Calculated density, mean nearest-neighbour distance, maximum zone-centre phonon frequency without LO shift and minimum optical phonon frequency for crystals of two elements

Below are the density, mean nearest-neighbour distance, maximum zone-centre phonon frequency without LO shift and minimum optical phonon frequency of 13 crystals of two elements. All values were calculated with PBE+rVV10L using VASP 6.6.1.

```
crystal               density (g/cm³)  mean nearest-neighbour distance (Å)  max. phonon at Γ, no LO shift (cm⁻¹)  min. optical phonon at Γ (cm⁻¹)
Mg2Ge (antifluorite)              3.1                               2.7761                                249.47                           211.87
TiAl (P4/mmm)                     3.9                               2.8183                                307.03                           266.20
YB2 (P6/mmm)                      5.1                               2.1673                                609.44                           350.71
ZrSe2 (CdI2 type)                 5.4                               2.6999                                242.72                            95.30
AlCu (P4/mmm)                     5.6                               2.6176                                254.62                           229.13
WO3 (ReO3 type)                   6.9                               1.9140                                569.22                          -266.54
La3In (Cu3Au type)                6.9                               3.5642                                103.50                            38.91
Al2Pt (antifluorite)              7.9                               2.5687                                290.92                           233.02
La3Pb (Cu3Au type)                8.0                               3.5743                                103.40                            72.22
TaAl (P4/mmm)                    10.3                               2.8258                                300.83                           213.95
Cu3Au (Cu3Au type)               12.1                               2.6600                                213.19                           118.81
Ag3Au (Cu3Au type)               12.4                               2.9098                                163.13                            98.30
AuPd3 (Cu3Au type)               13.7                               2.8089                                201.94                           123.41
```

Of all entries, La3Pb has the largest mean nearest-neighbour distance, at 3.5743 Å, and WO3 the smallest, at 1.9140 Å. In most cases, the crystals whose maximum zone-centre phonon frequency without LO shift is higher have a smaller mean nearest-neighbour distance. Not every pair follows this. For TaAl, the maximum zone-centre phonon frequency without LO shift is higher than for Cu3Au (300.83 cm⁻¹ against 213.19 cm⁻¹), but the mean nearest-neighbour distance is larger (2.8258 Å against 2.6600 Å). Negative entries in the frequency table below should be read as imaginary frequencies. Where they occur, the structure is not stable in this form.